# Distance to the site's neighbours, gap between filled and empty levels, maximum atomic spin moment and change in volume per atom for manganese-doped crystals

The table lists the distance to the site's neighbours, gap between filled and empty levels, maximum atomic spin moment and change in volume per atom of 8 manganese-doped crystals, calculated with r2SCAN in the unnamed plane-wave code.

```
crystal  crystal structure                      defect  mean distance to neighbours (Å)  gap between filled and empty levels (eV)  max. spin moment of an atom (μB)  change in volume (%)
CdTe                P3_121  Mn-doped, cell of 24 atoms                             2.78                                       0.6                               4.6                 -0.88
TaRuSb        half-Heusler  Mn-doped, cell of 24 atoms                             2.61                                       0.0                               1.5                 -0.78
InS                   Pnnm  Mn-doped, cell of 32 atoms                             2.51                                       0.4                               4.1                 -2.43
Mg2PN3              Cmc2_1  Mn-doped, cell of 48 atoms                             2.12                                       2.9                               4.1                  0.26
ZnO            zinc blende  Mn-doped, cell of 54 atoms                             2.03                                       0.2                               4.2                  0.42
YGa2N3                P3m1  Mn-doped, cell of 24 atoms                             2.02                                       0.0                               3.3                  0.29
SiC            zinc blende  Mn-doped, cell of 32 atoms                             1.96                                       0.0                               2.8                  0.81
Si3N4                 P31c  Mn-doped, cell of 56 atoms                             1.86                                       0.7                               2.5                  0.77
```

The largest change in volume per atom in the table belongs to Mn-doped SiC (0.81 %), the smallest to Mn-doped InS (-2.43 %). The distance to the site's neighbours mostly runs against the change in volume per atom. A crystal whose change in volume per atom is larger usually has a smaller distance to the site's neighbours. An exception appears with Mn-doped CdTe, whose change in volume per atom of -0.88 % exceeds that of Mn-doped InS (-2.43 %). Its distance to the site's neighbours, 2.78 Å, is nevertheless larger than that of Mn-doped InS, 2.51 Å. Among the 3 crystals that contain nitrogen, the change in volume per atom averages 0.44 %. The other crystals average -0.57 %.